Elemental crystals: maximum zone-centre phonon frequency without LO shift and basal-plane Drude plasma energy

This brief covers 9 elemental crystals. Their maximum zone-centre phonon frequency without LO shift and basal-plane Drude plasma energy, as listed in the table, were calculated with PBE in GPAW.

| crystal | structure | max. phonon at Γ, no LO shift (cm⁻¹) | basal-plane Drude plasma energy (eV) |
|---|---|---|---|
| Bi | R-3m | 101.3 | 2.29 |
| Zr | hcp | 149.9 | 3.80 |
| Na | hcp | 129.0 | 5.99 |
| Mg | hcp | 251.7 | 7.56 |
| Hf | hcp | 97.1 | 4.07 |
| Ru | hcp | 255.2 | 8.34 |
| Sc | hcp | 228.2 | 3.08 |
| Ir | hcp | 195.8 | 8.40 |
| Sr | hcp | 90.3 | 2.28 |

The highest maximum zone-centre phonon frequency without LO shift in the table belongs to Ru (255.2 cm⁻¹). The lowest belongs to Sr (90.3 cm⁻¹). In general, the basal-plane Drude plasma energy is higher where the maximum zone-centre phonon frequency without LO shift is higher, although the trend is not strict. Sc and Na run against this tendency. The maximum zone-centre phonon frequency without LO shift of Sc is higher (228.2 cm⁻¹ against 129.0 cm⁻¹), yet its basal-plane Drude plasma energy is lower (3.08 eV against 5.99 eV).